Computed densities of states near the Fermi level of crystals that contain silicon

The densities of states near the Fermi level in the following table are calculated values. They were obtained with rSCAN in Quantum ESPRESSO for 14 crystals that contain silicon. Note the two steps: the structures were relaxed with r2SCAN, and the properties were calculated afterwards with a different method. The mean atomic mass follows from the formula of each crystal, so it is not a calculated result.

```
crystal      structure  mean atomic mass (u)  DOS within 0.2 eV of the Fermi level (states/eV per atom)
PdIrSi2         Pmn2_1                  88.7                                                       0.16
IrSi2         fluorite                  82.8                                                       0.33
WSi2            I4/mmm                  80.0                                                       0.07
TaSi2           P6_422                  79.0                                                       0.34
Ir2RuSi6         P-3m1                  72.7                                                       0.45
RuSi         CsCl type                  64.6                                                       0.11
HfTi3Si4          Pmmm                  54.3                                                       0.53
RuMo2Si6         P-3m1                  51.3                                                       0.51
TiTaVSi6            P2                  49.8                                                       0.28
Ni2RuSi6         P-3m1                  43.0                                                       0.24
VSi2            P6_422                  35.7                                                       0.54
MgSi2B2           Pnnm                  20.4                                                       0.19
SiC          NiAs type                  20.0                                                       0.09
Be2Si     antifluorite                  15.4                                                       0.11
```

In this table, the density of states near the Fermi level and the mean atomic mass show no clear relation. With 0.54 states/eV per atom, the density of states near the Fermi level of VSi2 is the highest in this table. The density of states near the Fermi level of WSi2, 0.07 states/eV per atom, is the lowest.